# Results for films with (100) faces that contain oxygen: electron affinity, band gap, ionisation energy and mean nearest-neighbour distance

This table collects the electron affinity, band gap, ionisation energy and mean nearest-neighbour distance of 12 films with (100) faces that contain oxygen. Each value was calculated in VASP with PBE.

| crystal | crystal structure | film | electron affinity (eV) | band gap (eV) | ionisation energy (eV) | mean nearest-neighbour distance (Å) |
|---|---|---|---|---|---|---|
| VAlO4(100) | I-4m2 | 7.4 Å | 6.7 | 1.3 | 8.018 | 1.76 |
| HfTiO4(100) | Pmma | 5.9 Å | 4.2 | 2.3 | 6.520 | 1.92 |
| SiO2(100) | rutile | 12.7 Å | 4.0 | 4.6 | 8.549 | 1.75 |
| AlGaO3(100) | – | 12 Å, Al at the surface | 3.9 | 3.0 | 6.812 | 1.86 |
| MgPbO2(100) | P4/nmm | 9.6 Å | 3.6 | 1.4 | 4.955 | 2.10 |
| MgZnO2(100) | C2/m | 12.9 Å | 3.0 | 2.2 | 5.210 | 2.13 |
| HfO2(100) | Pca2_1 | 10.5 Å | 2.9 | 4.2 | 7.034 | 2.01 |
| Mg3ZnO4(100) | – | 8 Å, Mg at the surface | 2.5 | 2.3 | 4.828 | 2.11 |
| LaZnSbO(100) | P4/nmm | 8.5 Å | 2.5 | 0.5 | 2.998 | 2.47 |
| ZrO2(100) | P4_2/nmc | 5.4 Å | 2.3 | 2.6 | 4.935 | 2.07 |
| CsNa2BO3(100) | Pmmn | 11.7 Å | 1.8 | 2.2 | 3.982 | 1.88 |
| Sr2PdO3(100) | Immm | 3.6 Å | 1.3 | 0.4 | 1.654 | 2.15 |

Crystals with a larger electron affinity tend to have a higher ionisation energy as well. One counterexample is HfTiO4(100), whose electron affinity of 4.2 eV is larger than that of HfO2(100) (2.9 eV). Its ionisation energy of 6.520 eV is nevertheless lower than the 7.034 eV found for HfO2(100). Of all entries, SiO2(100) shows the highest ionisation energy and Sr2PdO3(100) the lowest, with values of 8.549 eV and 1.654 eV.